The following 6 crystals of space group P6_3mc are shown with elastic constant C13 and density. The calculations used r2SCAN+rVV10 and were run in VASP 6.6.1.

| crystal | C13 (GPa) | density (g/cm³) |
|---|---|---|
| PbSe | 16 | 7.428 |
| PtS2 | 22 | 7.424 |
| PbS2 | 18 | 6.193 |
| SnSe | 13 | 5.695 |
| ZrS2 | 10 | 3.721 |
| TiS2 | 10 | 3.161 |

- The density is highest for PbSe (7.428 g/cm³) and lowest for TiS2 (3.161 g/cm³).
- Crystals with a higher elastic constant C13 mostly have a higher density too.
- An exception is PtS2. It has a higher elastic constant C13 than PbSe (22 GPa and 16 GPa), yet a lower density (7.424 g/cm³ and 7.428 g/cm³).